Below are 15 crystals that contain carbon. Their densities of states near the Fermi level come from calculations with rSCAN in GPAW. The structures used here come from an earlier relaxation with r2SCAN. The column with the mean atomic mass needs no calculation. The formula is enough to find it.

```
crystal	structure	DOS within 0.2 eV of the Fermi level (states/eV per atom)	mean atomic mass (u)
SiC	Cm	0.146	20.05
SiC	NiAs type	0.075	20.05
SiC	rock salt	0.101	20.05
TiC	P6_3/mmc	0.106	29.94
Ti3C2	P6_3/mmc	0.325	33.52
PbC5	P3m1	0.148	44.54
ZrC	P6_3/mmc	0.082	51.62
Ge2C	P3m1	0.139	52.42
Zr3C2	P6_3/mmc	0.240	59.54
TaSi3Ge3C	P3m1	0.265	61.89
GaMo2C	P6_3/mmc	0.550	68.41
HfNbCN	P4/mmm	0.341	74.35
Zr2InC	P6_3/mmc	0.271	77.32
TaWSiC	R3m	0.697	101.22
Hf3C2	P6_3/mmc	0.247	111.90
```

- The highest density of states near the Fermi level belongs to TaWSiC, with 0.697 states/eV per atom. The lowest density of states near the Fermi level belongs to SiC (NiAs type), with 0.075 states/eV per atom.
- The density of states near the Fermi level and the mean atomic mass tend to rise together. A crystal with a higher density of states near the Fermi level usually has a higher mean atomic mass too.
- SiC (Cm) does not fit the trend when compared with ZrC. It has the higher density of states near the Fermi level of the two (0.146 states/eV per atom and 0.082 states/eV per atom). However, its mean atomic mass is lower (20.05 u and 51.62 u).
- In the series Ti3C2 0.325 states/eV per atom, Zr3C2 0.240 states/eV per atom, Hf3C2 0.247 states/eV per atom, one element moves down its group. The density of states near the Fermi level does not change in one direction only.